**A survey of elastic constant C44, longitudinal speed of sound and elastic constant C11 in crystals of space group R-3m that contain carbon**

All entries in the table below, the elastic constant C44, longitudinal speed of sound and elastic constant C11 of 20 crystals of space group R-3m that contain carbon, are results of calculations with SevenNet-0 performed in SevenNet.

```
crystal  C44 (GPa)  longitudinal speed of sound (km/s)  C11 (GPa)
Hf5CN4         123                                5.49        403
Ta4NbC5        176                                6.11        471
Nb2GeC          63                                5.80        254
In4C3           42                                5.34        207
HfAlC2          90                                6.53        415
ErVC2           82                                5.99        294
Hf6AlC7        140                                6.09        438
ZrTaCN         110                                6.22        397
ErTaC2         113                                5.28        311
Hf6TiC7        175                                6.20        444
Zr2CO           83                                6.67        322
TaCrC2         113                                5.96        404
NbCrC2         117                                7.26        379
HfCrC2         146                                5.78        306
ZrAlC2          83                                8.04        422
ScHfC2         136                                6.91        381
CrMoC2          64                                6.40        354
Hf4C3O         106                                5.36        385
Hf6TaC7        180                                5.96        444
Zr4C3O         101                                7.38        377
```

- On the whole, the elastic constant C44 is higher in crystals whose elastic constant C11 is higher, although not in every case.
- A counterexample is provided by ZrAlC2 and HfCrC2. With an elastic constant C11 of 422 GPa, ZrAlC2 lies above HfCrC2 at 306 GPa, but its elastic constant C44, at 83 GPa, is lower than the 146 GPa found for HfCrC2.
- The same kind of deviation appears for HfAlC2 relative to NbCrC2. Here HfAlC2 has the higher elastic constant C11, 415 GPa against 379 GPa, and yet an elastic constant C44 of 90 GPa, which is lower than the value of 117 GPa for NbCrC2.
- Of the crystals in the table, Hf6TaC7 has the highest elastic constant C44, at 180 GPa, and In4C3 the lowest, at 42 GPa.
- If we separate out the 8 crystals that contain hafnium, their mean elastic constant C44 comes to 137 GPa, while the rest average 96 GPa.